### Work function, density of states near the Fermi level and mean nearest-neighbour distance of films with (110) faces

This table covers 8 films with (110) faces. Their work function, density of states near the Fermi level and mean nearest-neighbour distance were calculated in CP2K 2026.2 at the PBE level.

```
crystal       crystal structure                    film  work function (eV)  DOS within 0.2 eV of the Fermi level (states/eV per atom)  mean nearest-neighbour distance (Å)
NbAs2(110)               I4/mmm                  12.0 Å                4.41                                                       0.55                               2.6833
Al2NiCu(110)             P4/mmm                  10.2 Å                4.63                                                       0.36                               2.4966
ZrInCN(110)                   –  9 Å, In at the surface                3.58                                                       0.22                               2.2203
HfTa2C3(110)                  –  9 Å, Hf at the surface                3.26                                                       0.35                               2.1776
HfNbCN(110)              P4/mmm                   9.0 Å                3.15                                                       0.47                               2.1620
TaNbC2(110)              P4/mmm                   8.9 Å                3.62                                                       0.42                               2.1376
Ti2CN(110)               P4/mmm                   6.4 Å                3.49                                                       0.31                               2.0933
NbSbO2(110)                   –  8 Å, Sb at the surface                3.57                                                       0.52                               2.0512
```

In this table, work function and density of states near the Fermi level show no clear relation. Compare ZrInCN(110) and NbSbO2(110). Their work functions are close, 3.58 eV and 3.57 eV, yet their densities of states near the Fermi level are 0.22 states/eV per atom and 0.52 states/eV per atom. Of all entries, NbAs2(110) has the highest density of states near the Fermi level, at 0.55 states/eV per atom, and ZrInCN(110) the lowest, at 0.22 states/eV per atom. Averaged over the 4 entries that contain niobium, the density of states near the Fermi level is 0.49 states/eV per atom. For the rest it is 0.31 states/eV per atom.